For 16 films with (11-20) faces, the table reports the ionisation energy and electron affinity, computed at the PBE level in Quantum ESPRESSO 7.5. All calculations start from structures previously relaxed with PBEsol.

\begin{tabular}{lrrrr}
\hline
crystal & crystal structure & film & ionisation energy (eV) & electron affinity (eV) \\
\hline
VN(11-20) & wurtzite & 5.9 Å & 4.427 & 4.407 \\
LaAlH6(11-20) & R-3m & 9.7 Å & 5.279 & 3.134 \\
MgZnCd2S4(11-20) & P3m1 & 10.0 Å & 6.000 & 3.853 \\
Na4H2ClF(11-20) & – & 7 Å, F at the surface & 4.009 & 1.129 \\
Si5Sn(11-20) & P3m1 & 7.9 Å, H-capped & 4.697 & 3.513 \\
CaPbTe2(11-20) & R-3m & 9.0 Å & 4.665 & 3.240 \\
YScAlN3(11-20) & P3m1 & 9.5 Å & 3.154 & 2.176 \\
Y2O3(11-20) & P-3m1 & 7.3 Å & 4.333 & 1.604 \\
GaBP2(11-20) & P3m1 & 7.0 Å & 5.162 & 4.226 \\
BiSb(11-20) & R3m & 11.1 Å & 4.322 & 4.244 \\
Si3C(11-20) & P3m1 & 8.4 Å & 4.630 & 4.536 \\
Mg2AsI(11-20) & R3m & 11.0 Å & 4.926 & 3.664 \\
AlInAsP(11-20) & R3m & 8.1 Å & 5.301 & 4.001 \\
Al2O3(11-20) & R-3 & 9.6 Å & 7.295 & 3.562 \\
YAlO3(11-20) & – & 8 Å, O at the surface & 6.440 & 2.411 \\
Ga3SbAsP(11-20) & P3m1 & 8.1 Å & 4.846 & 3.981 \\
\hline
\end{tabular}

The electron affinity ranges from 1.129 eV for Na4H2ClF(11-20) to 4.536 eV for Si3C(11-20). No systematic connection between the ionisation energy and the electron affinity is apparent in these data.

Y2O3(11-20) and BiSb(11-20) have nearly the same ionisation energy (4.333 eV and 4.322 eV) but clearly different values of the electron affinity (1.604 eV and 4.244 eV). The 3 crystals that contain yttrium have a mean electron affinity of 2.064 eV, compared with 3.653 eV for the others.